Crystals of space group I4/mmm that contain silicon: maximum zone-centre phonon frequency without LO shift, Debye temperature and lattice parameter a

For 8 crystals of space group I4/mmm that contain silicon I calculated the maximum zone-centre phonon frequency without LO shift, Debye temperature and lattice parameter a with PET-OMat-S, using UPET 0.3.1. The results are in the table below.

| crystal | max. phonon at Γ, no LO shift (cm⁻¹) | elastic Debye temperature (K) | a (Å) |
|---|---|---|---|
| SrLi2Si2 | 431 | 412.3 | 4.35 |
| ThRu2Si2 | 379 | 390.1 | 4.22 |
| ThCr2Si2 | 373 | 365.0 | 4.08 |
| ZrRu2Si2 | 476 | 431.6 | 4.08 |
| Co3Ni2Si10 | 386 | 471.1 | 3.79 |
| TiCo2Si2 | 528 | 512.9 | 3.66 |
| Ti2NiSi6 | 375 | 618.0 | 3.54 |
| W2MoSi6 | 431 | 597.1 | 3.23 |

- Of all entries, Ti2NiSi6 has the highest Debye temperature, at 618.0 K, and ThCr2Si2 has the lowest, at 365.0 K.
- On the whole, Debye temperature falls as lattice parameter a rises in this table, with some exceptions.
- One exception is SrLi2Si2: its lattice parameter a is larger than that of ThCr2Si2 (4.35 Å against 4.08 Å), yet its Debye temperature is higher (412.3 K against 365.0 K).